## Point defects in crystals that contain nitrogen: outward shift of the neighbours, defect formation energy and maximum shift of a host atom

The table lists the outward shift of the neighbours, defect formation energy and maximum shift of a host atom of 10 point defects in crystals that contain nitrogen. All values were calculated with PET-OMat-S in UPET.

| crystal | crystal structure | defect | mean outward shift of neighbours (Å) | defect formation energy (eV) | max. shift of a host atom (Å) |
|---|---|---|---|---|---|
| Si3N4 | I-43d | Si-on-N antisite, cell of 28 atoms | 0.29 | 9.113 | 0.310 |
| Sc5GaN6 | P-6m2 | Sc vacancy (site 2 of 3), cell of 35 atoms | 0.09 | 9.369 | 0.230 |
| GaAlN2 | P3m1 | Al vacancy (site 1 of 2), cell of 31 atoms | 0.21 | 8.659 | 0.226 |
| AlGa5N6 | Cm | Ga vacancy (site 1 of 5), cell of 23 atoms | 0.16 | 7.078 | 0.187 |
| Ge2SiN4 | I-42d | Si vacancy, cell of 27 atoms | 0.09 | 10.094 | 0.167 |
| YSc2InN4 | I-4m2 | Y vacancy, cell of 31 atoms | 0.08 | 8.540 | 0.122 |
| HfTi2N3 | I4/mmm | Hf-on-Ti antisite, cell of 30 atoms | 0.02 | -0.029 | 0.057 |
| HfTi2CN2 | I4/mmm | Ti-on-Hf antisite, cell of 30 atoms | -0.04 | -0.004 | 0.051 |
| Ta6CN2 | P312 | N vacancy (site 2 of 2), cell of 26 atoms | 0.01 | 3.500 | 0.039 |
| Hf2CN | P-3m1 | N-on-C antisite, cell of 36 atoms | 0.00 | -2.176 | 0.026 |

In general, a higher defect formation energy goes with a larger maximum shift of a host atom, with some exceptions. Compare the Si vacancy in Ge2SiN4 and the Si-on-N antisite in Si3N4. The defect formation energy is 10.094 eV for the Si vacancy in Ge2SiN4 and 9.113 eV for the Si-on-N antisite in Si3N4. The maximum shift of a host atom of the Si vacancy in Ge2SiN4, 0.167 Å, is nevertheless smaller than that of the Si-on-N antisite in Si3N4, 0.310 Å. The defect formation energy ranges from -2.176 eV for the N-on-C antisite in Hf2CN to 10.094 eV for the Si vacancy in Ge2SiN4. We consider neutral defects only. The energies assume that atoms are exchanged with the pure elements.